Here are 13 films with (11-20) faces. For each I give the ionisation energy and minimum direct gap as I calculated them at the LAK level with VASP 6.6.1. The structures themselves come from an earlier relaxation with PBE.

| crystal | crystal structure | film | ionisation energy (eV) | minimum direct gap (eV) |
|---|---|---|---|---|
| Na3BrCl2(11-20) | P-6m2 | 8.0 Å | 6.99 | 4.899 |
| Mg2AsI(11-20) | R3m | 8.8 Å | 5.30 | 1.967 |
| CsRbICl(11-20) | R3m | 10.2 Å | 5.43 | 3.946 |
| GaInSb2(11-20) | P3m1 | 6.8 Å | 5.01 | 1.164 |
| Al4InAs2P3(11-20) | R3m | 4.0 Å | 6.09 | 2.646 |
| GaAlP2(11-20) | P3m1 | 7.8 Å | 6.10 | 2.509 |
| LaBiS3(11-20) | P3m1 | 4.6 Å | 5.76 | 1.975 |
| SnPbTeSe(11-20) | R3m | 8.9 Å | 4.73 | 1.201 |
| BiSb(11-20) | R3m | 11.2 Å | 4.44 | 0.352 |
| MgCdTe2(11-20) | R3m | 7.0 Å | 5.70 | 2.311 |
| CdZnS2(11-20) | R3m | 8.0 Å | 6.45 | 2.615 |
| SiGe2Sn(11-20) | R3m | 4.2 Å, H-capped | 5.20 | 2.432 |
| NaBiTeSe(11-20) | R3m | 8.7 Å | 5.05 | 1.813 |

Where the minimum direct gap is larger, the ionisation energy is mostly higher as well. An exception I noticed is CsRbICl(11-20): its minimum direct gap of 3.946 eV is above the 2.509 eV of GaAlP2(11-20), but its ionisation energy, 5.43 eV, is lower than the 6.10 eV I get for GaAlP2(11-20). Among the 3 crystals that contain bismuth, the mean minimum direct gap is 1.380 eV, compared with 2.569 eV for the remaining ones.